Listed here are 12 crystals that contain selenium together with their minimum optical phonon frequency, Poisson's ratio, mean nearest-neighbour distance and shear modulus. The calculations used PET-MAD-S 1.6 as implemented in UPET.

```
crystal             min. optical phonon at Γ (cm⁻¹)  Poisson's ratio  mean nearest-neighbour distance (Å)  shear modulus (GPa)
Cs4SeS4 (P-43m)                                  35            0.284                                2.890                    8
Na2Ag2TeSe (P4mm)                                50            0.316                                2.912                   15
VGaSb4Se10 (Cm)                                  13            0.217                                2.475                   11
Hg3Te2Se (Imm2)                                  20            0.369                                2.743                   12
Mg4CdSe5 (R3m)                                   31            0.338                                2.583                   17
MgHg5Se3S3 (P3m1)                                16            0.373                                2.582                   14
MgSnTeSe (P4/mmm)                              −108            0.252                                2.970                   29
Sn4SeS7 (R3m)                                    62            0.248                                2.590                   28
ZnGeSe2 (R-3m)                                  −78            0.296                                2.707                   33
AlGaSe3 (C2/m)                                  −50            0.280                                2.434                   33
Cd8Se5S3 (C2/m)                                  40            0.301                                2.768                   32
Be2Cd3Se4S (I-4m2)                               23            0.324                                2.433                   24
```

In this table, mean nearest-neighbour distance and minimum optical phonon frequency show no clear relation. Mean nearest-neighbour distance ranges from 2.433 Å for Be2Cd3Se4S up to 2.970 Å for MgSnTeSe. Phonon frequencies are listed below, with imaginary frequencies shown as negative values. A structure with any of these is not stable in the form given.